## Computed minimum optical phonon frequency, maximum zone-centre phonon frequency without LO shift and volume per atom for a set of crystals that contain boron

For 14 crystals that contain boron, the minimum optical phonon frequency, maximum zone-centre phonon frequency without LO shift and volume per atom were calculated with LDA, using VASP 6.6.1, and are listed below.

```
crystal   structure  min. optical phonon at Γ (cm⁻¹)  max. phonon at Γ, no LO shift (cm⁻¹)  volume per atom (Å³)
LaLu3B        Pm-3m                               53                                407.44                  24.1
NaBSe2         P3m1                              −70                                787.87                  20.0
AlBP2         P-6m2                             −270                                729.78                  19.3
AlBAs2        P-6m2                             −224                                580.43                  21.3
BN            P-6m2                               54                               1382.45                   8.6
B3SbAsP        Imm2                              139                                730.61                  14.0
LiBTe2         P3m1                               32                                604.39                  22.1
CuBSe2         P3m1                               67                                666.02                  16.6
KCu2BN2      I4/mmm                             −160                               1644.56                  11.2
GaB2AsN2         Cm                              149                                907.73                   9.8
LaSc3B        Pm-3m                               39                                444.62                  21.3
BAs        P6_3/mmc                               30                                843.39                  17.7
LaB6          Pm-3m                              192                               1305.35                   9.9
AlBN2          P3m1                              306                               1035.86                   8.1
```

The volume per atom ranges from 8.1 Å³ for AlBN2 to 24.1 Å³ for LaLu3B. The volume per atom and the maximum zone-centre phonon frequency without LO shift tend to move in opposite directions: where the volume per atom is larger, the maximum zone-centre phonon frequency without LO shift is mostly lower.

Compared with CuBSe2, NaBSe2 has a larger volume per atom (20.0 Å³ against 16.6 Å³) but a maximum zone-centre phonon frequency without LO shift that is higher (787.87 cm⁻¹ against 666.02 cm⁻¹). This pair runs against the tendency. Splitting the table gives 4 crystals that contain nitrogen, with a mean volume per atom of 9.4 Å³. The other crystals average 18.6 Å³. LDA tends to underestimate volumes slightly. The resulting densities are therefore slightly overestimated. The table lists phonon frequencies, with imaginary frequencies entered as negative numbers. Any negative entry means the structure is not stable in this arrangement.